### Lattice parameter b and lattice parameter a for crystals of space group P2_1 that contain oxygen

Below you will find 6 crystals of space group P2_1 that contain oxygen. Their lattice parameter b and lattice parameter a were computed with PBE in SIESTA. We list the mean atomic mass for reference. It is obtained from the formula alone.

```
crystal    mean atomic mass (u)  b (Å)   a (Å)
YTaO4                      55.6   5.22  5.2005
AlGaO3                     28.9   5.06  5.6345
SiGeO4                     27.5   4.97  4.9379
NaCaSiHO4                  19.5   7.12  5.4584
CaLiSiHO4                  17.5   6.74  5.3443
SiCO4                      17.3   7.50  4.3415
```

Among these crystals, SiCO4 has the largest lattice parameter b (7.50 Å) and SiGeO4 the smallest (4.97 Å). Crystals with a larger lattice parameter b tend to have a lower mean atomic mass, though not in every case. Compare YTaO4 with SiGeO4: YTaO4 has a larger lattice parameter b (5.22 Å versus 4.97 Å), and still its mean atomic mass of 55.6 u is higher than the 27.5 u of SiGeO4.